The table below lists the Fermi velocity and net spin moment per atom of 7 crystals of four elements, calculated with PW91 in GPAW. Structural relaxation had been done separately, with PBE. The mean atomic mass listed was obtained from the formula of each crystal.

| crystal | structure | mean Fermi velocity (×10⁵ m/s) | net moment per atom (μB) | mean atomic mass (u) |
|---|---|---|---|---|
| MnFeNiCu | Pmmm | 3.11 | 1.53 | 58.26 |
| MnFeNiPd | Pmmm | 3.07 | 1.83 | 68.97 |
| AlFeAsN | P3m1 | 2.94 | 0.91 | 42.94 |
| AlFePN | P3m1 | 2.66 | 0.92 | 31.95 |
| AlCoNiIr | F-43m | 2.54 | 0.55 | 84.21 |
| AlCoNiCu | F-43m | 2.30 | 0.27 | 52.04 |
| AlCoNiRu | F-43m | 1.90 | 0.51 | 61.42 |

The net spin moment per atom was largest for MnFeNiPd (1.83 μB) and smallest for AlCoNiCu (0.27 μB). A larger net spin moment per atom mostly went together with a higher Fermi velocity. The trend did not hold for MnFeNiPd compared with MnFeNiCu. Although MnFeNiPd had the larger net spin moment per atom (1.83 μB versus 1.53 μB), its Fermi velocity (3.07 ×10⁵ m/s) was lower than that of MnFeNiCu (3.11 ×10⁵ m/s). A mean net spin moment per atom of 0.44 μB was found for the 3 crystals that contain cobalt, compared with 1.30 μB for the remainder.

These calculations did not establish whether every crystal listed could be made. Some of them existed only on paper.